# Minimum direct gaps across a set of crystals of two elements

In SIESTA 5.4.2, with PW91, the minimum direct gaps were calculated for 7 crystals of two elements, and the table reports the results. All calculations start from structures previously relaxed with r2SCAN. Mean atomic masses in the table follow directly from the formulas and are not results of the calculations.

\begin{tabular}{lrrr}
\hline
crystal & structure & minimum direct gap (eV) & mean atomic mass (u) \\
\hline
Al2O3 & R-3c & 6.3 & 20.39 \\
TiO2 & P2\_1/c & 2.3 & 26.62 \\
Si7Sn & Cm & 0.4 & 39.41 \\
Y2O3 & R-3c & 4.7 & 45.16 \\
MgSe & rock salt & 2.7 & 51.64 \\
In2O3 & R-3c & 1.2 & 55.53 \\
LuF3 & P-3m1 & 7.2 & 57.99 \\
\hline
\end{tabular}

The minimum direct gap ranges from 0.4 eV for Si7Sn to 7.2 eV for LuF3. For these crystals, knowing the mean atomic mass says little about the minimum direct gap.